## Calculated band gap, electron affinity, ionisation energy and surface energy of films that contain indium

In the table, 12 films that contain indium appear with their band gap, electron affinity, ionisation energy and surface energy. Each value was calculated with r2SCAN in GPAW 26.7.0.

```
crystal	crystal structure	film	band gap (eV)	electron affinity (eV)	ionisation energy (eV)	surface energy (J/m²)
InI(001)	Cmcm	4.7 Å	2.28	3.25	5.531	0.123
InP(11-20)	wurtzite	4.2 Å	2.28	3.51	5.796	0.557
In2O3(0001)	R-3c	9.8 Å	1.92	4.62	6.538	1.340
Al2InP3(11-20)	P3m1	8.0 Å	1.76	4.07	5.828	0.859
InAgSe2(110)	I-42d	8.6 Å	1.42	4.46	5.882	0.349
InTlTe2(101)	I4/mcm	10.9 Å	1.11	3.95	5.059	0.363
YScInN3(100)	C2/m	9.8 Å	1.09	2.18	3.268	2.386
ScIn2N3(100)	Cmc2_1	5.3 Å	1.07	4.21	5.277	1.590
Ga2InSb3(100)	I-4m2	4.4 Å	0.96	3.99	4.955	0.426
InCuSe2(110)	I-42d	8.1 Å	0.89	4.26	5.153	0.416
InSb(10-10)	wurtzite	15.9 Å	0.66	4.07	4.726	0.387
GaInSb2(11-20)	R3m	6.7 Å	0.32	4.52	4.837	0.501
```

The crystals InTlTe2(101) and YScInN3(100) had nearly the same band gap, 1.11 eV and 1.09 eV, but clearly different ionisation energies, 5.059 eV and 3.268 eV. As a rule, though not without exceptions, the crystals with the larger band gap were also those with the higher ionisation energy. This did not hold for InI(001) and InAgSe2(110). Although the band gap was larger for InI(001) (2.28 eV) than for InAgSe2(110) (1.42 eV), the ionisation energy of InI(001) (5.531 eV) was lower than that of InAgSe2(110) (5.882 eV). The comparison of YScInN3(100) and InCuSe2(110) gave a further exception. For YScInN3(100) the band gap came out larger, at 1.09 eV against 0.89 eV, and the ionisation energy came out lower, at 3.268 eV against 5.153 eV.